### Crystals of two elements: basal-plane products of resistivity and mean free path

Calculations with PBE, carried out in FLEUR, yielded the basal-plane products of resistivity and mean free path of the 7 crystals of two elements shown in the table. Unlike the other columns, the mean atomic mass is derived directly from the formula rather than calculated.

```
crystal         mean atomic mass (u)  basal-plane product of resistivity and mean free path (×10⁻¹⁶ Ω m²)
WC (WC type)                    97.9                                                                 25.1
RuMo (R-3m)                     98.5                                                                  4.2
PdRu (R-3m)                    103.7                                                                  5.1
CdAg (WC type)                 110.1                                                                  8.5
InSn (P4/mmm)                  116.8                                                                  7.0
IrMo (R-3m)                    144.1                                                                  4.9
AgPt (P4/mmm)                  151.5                                                                  7.0
```

The basal-plane product of resistivity and mean free path shows no clear dependence on the mean atomic mass among these crystals. Although the mean atomic mass is almost equal for WC (97.9 u) and RuMo (98.5 u), the basal-plane product of resistivity and mean free path differs markedly, being 25.1 ×10⁻¹⁶ Ω m² and 4.2 ×10⁻¹⁶ Ω m² respectively. Values of basal-plane product of resistivity and mean free path extend from 4.2 ×10⁻¹⁶ Ω m², calculated for RuMo, up to 25.1 ×10⁻¹⁶ Ω m², calculated for WC.